Ionisation energy, minimum direct gap and electron affinity of films that contain nitrogen from calculation

We calculated the ionisation energy, minimum direct gap and electron affinity of 15 films that contain nitrogen with SCAN in VASP, and the table collects the results. All structures were taken after a relaxation with PBE.

| crystal | crystal structure | film | ionisation energy (eV) | minimum direct gap (eV) | electron affinity (eV) |
|---|---|---|---|---|---|
| Si3N4(0001) | P6_3/m | 5.9 Å | 6.427 | 2.552 | 3.87 |
| Al2PN(11-20) | P3m1 | 5.2 Å | 5.608 | 1.999 | 3.81 |
| Sc3InN4(010) | P2_1/m | 4.9 Å | 3.809 | 0.702 | 3.19 |
| CdSiN2(11-20) | R3m | 9.5 Å | 5.155 | 0.517 | 4.66 |
| Ge3N4(0001) | P6_3/m | 7.8 Å | 6.209 | 0.915 | 5.29 |
| MgSiN2(110) | I-42d | 9.8 Å | 5.540 | 3.167 | 2.55 |
| GeSnN2(010) | Ima2 | 11.7 Å | 4.626 | 1.287 | 3.84 |
| GaInN2(11-20) | – | 7 Å, Ga at the surface | 5.930 | 1.016 | 4.91 |
| YSc3Al2In3N9(010) | – | 7 Å, Al at the surface | 4.865 | 1.243 | 3.82 |
| BN(11-20) | wurtzite | 12.8 Å | 6.953 | 4.846 | 2.44 |
| AlGa2AsPN(010) | – | 7 Å, As at the surface | 5.682 | 2.058 | 3.64 |
| InN(11-20) | – | 7 Å, In at the surface | 5.572 | 0.789 | 4.90 |
| AlN(11-20) | wurtzite | 9.4 Å | 6.087 | 3.445 | 2.64 |
| ScAlN2(11-20) | R-3m | 9.2 Å | 3.943 | 1.740 | 2.59 |
| ScGaN2(11-20) | P3m1 | 10.2 Å | 4.528 | 2.161 | 2.37 |

Comparing any two crystals, the one with the larger electron affinity usually has the smaller minimum direct gap. For Si3N4(0001) and Sc3InN4(010), the electron affinity is 3.87 eV and 3.19 eV, and the minimum direct gap is 2.552 eV and 0.702 eV. Here the crystal with the larger electron affinity has the larger minimum direct gap, against the tendency.

A second case of this kind involves Ge3N4(0001) and CdSiN2(11-20). Here Ge3N4(0001) has the larger electron affinity (5.29 eV versus 4.66 eV), and still the minimum direct gap of Ge3N4(0001), 0.915 eV, is larger than that of CdSiN2(11-20), 0.517 eV. The 4 crystals that contain indium have a mean minimum direct gap of 0.938 eV, the others one of 2.244 eV.